The table lists the density, volume per atom and maximum atomic spin moment of 11 crystals that contain palladium, calculated with PBEsol in Quantum ESPRESSO.

| crystal | density (g/cm³) | volume per atom (Å³) | max. spin moment of an atom (μB) |
|---|---|---|---|
| Li3PdOs3O8 (R-3m) | 8.953 | 10.213 | 0.676 |
| VPd3 (Cu3Au type) | 10.851 | 14.164 | 1.279 |
| Co3Ni2Pd (P3m1) | 9.850 | 11.256 | 1.856 |
| FeCoNiPd (Pmmm) | 9.842 | 11.806 | 2.900 |
| Fe6CoPd5 (P4/mmm) | 9.987 | 12.832 | 2.923 |
| FePd (P4/mmm) | 10.180 | 13.234 | 2.945 |
| Fe2CoPd5 (P4/mmm) | 10.796 | 13.511 | 3.189 |
| FeNiPdPt (Pmm2) | 13.215 | 13.069 | 3.212 |
| MnNiPd2 (Pmm2) | 10.193 | 13.296 | 3.505 |
| Mn7Pd6Pt (P4/mmm) | 10.033 | 14.401 | 3.863 |
| MnInAgPd (F-43m) | 9.761 | 16.333 | 3.881 |

The volume per atom mostly increases together with the maximum atomic spin moment. The trend does not hold for FeNiPdPt and VPd3. Although the maximum atomic spin moment of FeNiPdPt is larger (3.212 μB compared with 1.279 μB), its volume per atom is smaller, at 13.069 Å³ against 14.164 Å³. Values of the maximum atomic spin moment lie between 0.676 μB, for Li3PdOs3O8, and 3.881 μB, for MnInAgPd. For the 3 crystals that contain manganese, the mean maximum atomic spin moment is 3.750 μB. The remaining crystals average 2.373 μB.